# Crystals that contain iridium and their calculated maximum atomic spin moments

The maximum atomic spin moments of the 20 crystals that contain iridium in the following table are calculated values, obtained with WC as implemented in FLEUR. The calculations start from structures that had already been relaxed with PBEsol. The mean atomic mass listed in the table is not a result of the calculations but follows directly from the chemical formula.

```
crystal       structure  max. spin moment of an atom (μB)  mean atomic mass (u)
GdIr3        Cu3Au type                             6.890                183.48
FeIr7             Fm-3m                             2.681                175.17
NiIr3        Cu3Au type                             0.591                158.84
GdMgIr4           F-43m                             6.946                158.41
AgIr             P4/mmm                             0.004                150.05
CoIr2         CdI2 type                             1.400                147.79
CoIr            WC type                             1.474                125.58
CoIr               R-3m                             1.447                125.58
CoIr               P3m1                             1.608                125.58
CoIr              P-6m2                             1.743                125.58
MnIr             P4/mmm                             1.953                123.58
V2Cu3Ir3          P-4m2                             0.793                108.65
Co2RhIr            P2/m                             1.828                103.25
Co2RhIr              Cm                             1.171                103.25
Fe3Ni5Pt3Ir        Pmmm                             2.968                103.20
AlCoCuIr          I-4m2                             1.293                 85.42
AlCoNiIr           Pmmm                             1.032                 84.21
Co6Ir               R-3                             1.520                 77.97
Mn3Co2IrGe6        Cmmm                             1.916                 75.89
FeCo12Ir            R-3                             2.590                 68.23
```

Of all the crystals in the table, GdMgIr4 shows the largest maximum atomic spin moment (6.946 μB) and AgIr the smallest (0.004 μB). No evident connection between the maximum atomic spin moment and the mean atomic mass emerges from these data. Similar maximum atomic spin moments, 1.953 μB for MnIr and 1.916 μB for Mn3Co2IrGe6, go here with distinctly different mean atomic masses, 123.58 u and 75.89 u.